The 11 point defects in crystals that contain molybdenum in the table are listed with their maximum shift of a host atom and defect formation energy. These were obtained from calculations with r2SCAN+D3(BJ) in VASP.

```
crystal    crystal structure                                             defect  max. shift of a host atom (Å)  defect formation energy (eV)
Mo2TeSe2S               P3m1                   F interstitial, cell of 25 atoms                          0.327                        -0.338
Nb2ReMoS8               Pmm2  Mo-on-Nb antisite (site 1 of 2), cell of 24 atoms                          0.047                         0.554
NbMoSe4                P-6m2                  Nb interstitial, cell of 25 atoms                          0.186                         0.665
Mo4Se5S3                P3m1                   S interstitial, cell of 37 atoms                          1.514                         1.417
ReMo3S8                 Pmm2          S vacancy (site 4 of 4), cell of 23 atoms                          0.165                         1.970
NbMoSe2S2              P-6m2                        S vacancy, cell of 23 atoms                          0.400                         2.746
Mo2Se3S                 P3m1         Se vacancy (site 3 of 3), cell of 23 atoms                          0.044                         3.174
WMoSe3S                 P3m1                        W vacancy, cell of 23 atoms                          0.097                         5.041
WMoTeS3                 P3m1                Te-on-Mo antisite, cell of 24 atoms                          0.285                         5.075
Mo4TeSeS6                 Cm   S-on-Mo antisite (site 4 of 4), cell of 24 atoms                          0.364                         5.354
MoSeS                  P-3m1        Mo vacancy (next to 6 Se), cell of 35 atoms                          0.039                         5.733
```

The largest maximum shift of a host atom belongs to the S interstitial in Mo4Se5S3 (1.514 Å), the smallest maximum shift of a host atom to the Mo vacancy in MoSeS (0.039 Å). Between the defect formation energy and the maximum shift of a host atom there is no clear relation in this data.

Convention: neutral defects, with energies for atoms exchanged with the pure elements.